Computed net spin moment per atom and density of states near the Fermi level: crystals of three elements

Each row of the table below is one of 15 crystals of three elements. The columns give the net spin moment per atom and density of states near the Fermi level, which we calculated with LDA in VASP 6.6.1. As a first step, done beforehand, the crystal structures had been relaxed with PBE.

```
crystal    structure  net moment per atom (μB)  DOS within 0.2 eV of the Fermi level (states/eV per atom)
Nb3Cr2N5        C2/m                      0.47                                                        0.6
TiNbAl4         F222                      0.00                                                        1.1
NbVS4           Cmmm                      0.04                                                        0.7
MnGeSn        P4/nmm                      0.85                                                        1.0
TiAl4Mo         F222                      0.00                                                        1.2
FeAgPd6       P4/mmm                      0.56                                                        1.1
NbCrO4          Cmmm                      0.50                                                        0.2
Mn3Co3Sn2       Amm2                      1.22                                                        1.4
VMoN2         P4/mmm                      0.00                                                        0.9
VMnB4           Pmmm                      0.24                                                        0.4
TiAl2Ni       I4/mmm                      0.00                                                        1.1
CrCuF4          Cmmm                      0.50                                                        0.4
Ni8CN          Fm-3m                      0.22                                                        1.6
Cr2CuS4         C2/m                      0.30                                                        0.7
VCo2Pb       Heusler                      0.66                                                        1.4
```

The 3 crystals that contain manganese had a mean net spin moment per atom of 0.77 μB. For the other crystals the mean was 0.27 μB. Sorting the crystals by net spin moment per atom did not put the density of states near the Fermi level in any clear order.